The table lists 14 crystals of space group P-3m1 with their lattice parameter a, minimum direct gap and formation energy. All values were calculated with vdW-DF-C09 in SIESTA.

```
crystal      a (Å)  minimum direct gap (eV)  formation energy (eV/atom)
Ag2PbS2       4.22                      0.4                      −0.370
Sc2GeSb2Te7   4.20                      0.5                      −0.570
Sc2GeSb2Se7   3.95                      0.5                      −0.894
Pb3Te2Se      4.51                      0.7                      −0.468
Zn2Al2S5      3.52                      0.8                      −1.133
GaInCu2O4     3.15                      0.9                      −1.297
Mg3As2        4.29                      0.9                      −0.645
BaAg2S2       4.32                      1.0                      −1.105
ScGaCu2O4     3.09                      1.5                      −2.006
Mg3P2         4.17                      1.7                      −0.663
Sc2Zn2S5      3.63                      1.8                      −1.620
CdH2O2        3.52                      2.0                      −1.174
Hf2CN4        3.50                      2.7                      −1.428
Lu2O3         3.57                      3.8                      −3.791
```

Compare the minimum direct gap with the formation energy. In most cases the crystal whose minimum direct gap is larger has the lower formation energy. Mg3P2 and GaInCu2O4 break the pattern. With 1.7 eV against 0.9 eV, Mg3P2 has the larger minimum direct gap. Its formation energy of −0.663 eV/atom is higher than the −1.297 eV/atom of GaInCu2O4.